Values of density and lattice parameter a for a set of crystals of space group I-42m that contain sulfur

Each row of the table is one of 14 crystals of space group I-42m that contain sulfur. The density and lattice parameter a are given for each. The calculations used MACE-MPA-0 and were run in MACE 0.3.16. Not all of these crystals may be possible to make. Calculations of this kind do not show it, and some exist only on paper.

```
crystal	density (g/cm³)	a (Å)
SrCaPb2S6	4.336	7.04
KMg2InS4	2.650	6.56
GaCd2AgS4	4.536	5.91
HfAu4S4	8.795	5.88
ZnCd3S4	4.480	5.83
Li3SbS4	2.534	5.72
ScGaAg2S4	4.072	5.69
Mg2InCuS4	3.268	5.66
ZnAu2SnS4	6.328	5.63
GaInAg2S4	4.630	5.57
GaTlCu2S4	5.245	5.56
ScGaCu2S4	3.782	5.55
AlGaAg2S4	4.184	5.33
ZnGa2S4	3.649	5.26
```

In this set, HfAu4S4 has the highest density: 8.795 g/cm³. Li3SbS4 lies at the other end, with 2.534 g/cm³. Now compare density and lattice parameter a. In this table there is no clear relation between them.